## Calculated volume per atom and maximum zone-centre phonon frequency without LO shift for crystals that contain tin

For each of 8 crystals that contain tin, the following table gives the volume per atom and maximum zone-centre phonon frequency without LO shift as calculated with LDA in SIESTA 5.4.2.

```
crystal           volume per atom (Å³)  max. phonon at Γ, no LO shift (cm⁻¹)
TiSnSe3S (Cm)                    22.48                                   325
SnSb (rock salt)                 28.03                                    87
Sr2HfSnO6 (C2/m)                 13.07                                   811
HfSnSe2S2 (P2/m)                 22.85                                   309
SnS (R3m)                        23.33                                    69
Si5Sn (P3m1)                     21.93                                   492
TiSn2S6 (C2/m)                   20.36                                   350
SnTe2 (Fd-3m)                    30.00                                   139
```

Across the table, the volume per atom ranges from 13.07 Å³ for Sr2HfSnO6 to 30.00 Å³ for SnTe2. In most cases, a higher maximum zone-centre phonon frequency without LO shift goes together with a smaller volume per atom. One deviation concerns SnTe2 and SnS, where the maximum zone-centre phonon frequency without LO shift is higher for SnTe2 (139 cm⁻¹, compared with 69 cm⁻¹ for SnS) but the volume per atom of SnTe2 (30.00 Å³) is larger than that of SnS (23.33 Å³).

With LDA, the calculated volumes tend to be slightly too small, which makes the densities slightly too high.